### Results for films with (010) faces: mean nearest-neighbour distance, work function and density of states near the Fermi level

Calculations with LDA in CP2K 2026.2 give the mean nearest-neighbour distance, work function and density of states near the Fermi level listed below for 7 films with (010) faces.

```
crystal        crystal structure                    film  mean nearest-neighbour distance (Å)  work function (eV)  DOS within 0.2 eV of the Fermi level (states/eV per atom)
TiSi(010)                      –  9 Å, Si at the surface                                 2.43                 4.2                                                        0.6
NiSb2(010)                  Pnnm                  12.6 Å                                 2.48                 4.7                                                        0.5
ZrTiSi2(010)              P2_1/m                   7.4 Å                                 2.47                 4.0                                                        0.6
ZrTe(010)                   Pnma                   9.3 Å                                 2.80                 4.0                                                        0.7
TiSi2(010)                  Fddd                  10.3 Å                                 2.49                 4.8                                                        0.5
Cu2GeSe3(010)               Imm2                  17.5 Å                                 2.33                 4.9                                                        0.1
Ag3CO3(010)                    –   9 Å, C at the surface                                 1.78                 4.7                                                        0.4
```

On the whole, a higher density of states near the Fermi level goes together with a smaller work function in this table. One exception concerns TiSi2(010) and Ag3CO3(010). The density of states near the Fermi level is higher for TiSi2(010) (0.5 states/eV per atom) than for Ag3CO3(010) (0.4 states/eV per atom), while the work function of TiSi2(010), at 4.8 eV, is larger than that of Ag3CO3(010), at 4.7 eV.